Calculated values of the surface energy, minimum direct gap and mean nearest-neighbour distance follow for 14 films that contain oxygen. The method is r2SCAN, and the program is the unnamed code.

```
crystal            crystal structure    film  surface energy (J/m²)  minimum direct gap (eV)  mean nearest-neighbour distance (Å)
Bi2SO2(100)                     Pnnm   3.8 Å                   0.39                    2.030                               2.2417
BiVO4(101)                    I4_1/a   9.3 Å                   0.40                    2.971                               1.7871
Al2O3(100)                      C2/m  11.6 Å                   0.80                    5.429                               1.7829
SrCu2O3(100)                    Pmmn   8.0 Å                   0.96                    0.178                               1.9794
Ba2ZrO4(100)                  I4/mmm   6.3 Å                   1.04                    2.945                               2.2369
SrW2O6(010)                     C2/m   4.4 Å                   1.09                    3.190                               1.8847
HfGeO4(001)                   I4_1/a  10.6 Å                   1.19                    4.694                               1.8269
AlGaO3(010)                       Cc   5.6 Å                   1.20                    3.770                               1.7136
InGaZnO4(11-20)                  R3m   6.6 Å                   1.21                    2.227                               1.9316
CdSnO3(11-20)                    R-3   5.5 Å                   1.23                    1.864                               2.0453
ScZnGaO4(11-20)                  R3m   8.2 Å                   1.26                    3.138                               1.9266
Mg2Zn3CdO6(10-10)               P31m   9.9 Å                   1.29                    2.051                               1.9417
Ga2O3(100)                      Pbcn  11.0 Å                   1.36                    2.986                               1.9055
In2WO6(001)                 P4_2/mnm  19.3 Å                   1.39                    1.906                               1.9644
```

A larger minimum direct gap generally goes with a smaller mean nearest-neighbour distance. Compare Bi2SO2(100) with SrCu2O3(100): the minimum direct gap is 2.030 eV and 0.178 eV, so Bi2SO2(100) has the larger minimum direct gap. The mean nearest-neighbour distance of Bi2SO2(100) (2.2417 Å) is nevertheless larger than that of SrCu2O3(100) (1.9794 Å). With minimum direct gap values of 2.971 eV and 2.945 eV, BiVO4(101) and Ba2ZrO4(100) are nearly alike in this respect, yet their mean nearest-neighbour distance is 1.7871 Å and 2.2369 Å, respectively. Highest value of minimum direct gap: Al2O3(100), 5.429 eV. Lowest value: SrCu2O3(100), 0.178 eV.